# On the lattice parameter a and density of crystals of space group P-6m2 that contain nitrogen

We calculated the lattice parameter a and density of 7 crystals of space group P-6m2 that contain nitrogen with LDA, using CP2K, and the results are given below. The mean atomic mass needed no calculation beyond the formula.

| crystal | a (Å) | density (g/cm³) | mean atomic mass (u) |
|---|---|---|---|
| AlP5N6 | 2.8818 | 3.0 | 22.16 |
| Sc3AlN4 | 3.5937 | 3.7 | 27.23 |
| Ti4Al2CN | 2.9795 | 4.4 | 33.93 |
| Mg2MoN2Cl | 3.0344 | 4.5 | 34.67 |
| ZnSiN2 | 3.1116 | 4.5 | 30.37 |
| AlIn5N6 | 3.5343 | 6.3 | 57.09 |
| VCrMo2N4 | 2.7375 | 8.3 | 43.86 |

At the top of the range in lattice parameter a stood Sc3AlN4 with 3.5937 Å, and at the bottom VCrMo2N4 with 2.7375 Å. No clear relation between density and lattice parameter a showed up in this table.